The table below lists the minimum direct gap, ionisation energy and electron affinity of 7 films with (11-20) faces that contain tin, all calculated with LDA in VASP. The crystal structures were relaxed beforehand with PBE, a different method from the one used for these values.

```
crystal         crystal structure             film  minimum direct gap (eV)  ionisation energy (eV)  electron affinity (eV)
Si3Sn(11-20)                  R3m  4.1 Å, H-capped                     1.94                     5.2                    3.29
Si2Sn(11-20)                P-3m1  8.3 Å, H-capped                     1.16                     4.8                    3.69
BeSnAs2(11-20)                R3m            8.0 Å                     0.45                     5.1                    4.79
SnPbTeS(11-20)                R3m           11.0 Å                     0.70                     4.7                    4.24
Ge3Sn(11-20)                  R3m  8.5 Å, H-capped                     0.64                     4.6                    4.07
Si2GeSn(11-20)               P3m1  8.2 Å, H-capped                     1.65                     4.9                    3.61
GeSn3(11-20)                 P3m1  4.5 Å, H-capped                     2.17                     5.5                    3.37
```

There is a clear tendency here for a larger electron affinity to come with a smaller minimum direct gap. Not every crystal fits. SnPbTeS(11-20) has an electron affinity of 4.24 eV and Ge3Sn(11-20) one of 4.07 eV, so the electron affinity of SnPbTeS(11-20) is larger. Yet the minimum direct gap of SnPbTeS(11-20) is larger: 0.70 eV against 0.64 eV.

Of all the crystals here, GeSn3(11-20) has the largest minimum direct gap (2.17 eV) and BeSnAs2(11-20) the smallest (0.45 eV). Split the table in two. The 3 crystals that contain silicon average 1.58 eV in minimum direct gap, the others 0.99 eV.